Crystals that contain aluminium compared by formation energy and shear modulus

The table below lists the formation energy and shear modulus of 7 crystals that contain aluminium, all calculated with PET-OMAD-S+D3(BJ) in UPET.

```json
[
  {"crystal": "Al3InSb3As", "structure": "R3m", "formation energy (eV/atom)": -0.0696, "shear modulus (GPa)": 26.4},
  {"crystal": "Al3Se2S", "structure": "Cm", "formation energy (eV/atom)": -0.6946, "shear modulus (GPa)": 21.7},
  {"crystal": "Al2Cu2SeS3", "structure": "C2", "formation energy (eV/atom)": -0.7893, "shear modulus (GPa)": 30.4},
  {"crystal": "ScAl4GaN6", "structure": "Cm", "formation energy (eV/atom)": -1.4132, "shear modulus (GPa)": 87.3},
  {"crystal": "YSc2AlN4", "structure": "Cmme", "formation energy (eV/atom)": -1.7870, "shear modulus (GPa)": 152.8},
  {"crystal": "YSc2AlN4", "structure": "Cmmm", "formation energy (eV/atom)": -1.8710, "shear modulus (GPa)": 137.0},
  {"crystal": "Sc5AlN6", "structure": "P-6m2", "formation energy (eV/atom)": -1.8947, "shear modulus (GPa)": 77.6}
]
```

Crystals with a higher formation energy mostly have a lower shear modulus, though not in every case. One exception is YSc2AlN4 (Cmme) compared with Sc5AlN6: the formation energy of YSc2AlN4 (Cmme) is higher (−1.7870 eV/atom against −1.8947 eV/atom), but its shear modulus is higher, at 152.8 GPa against 77.6 GPa.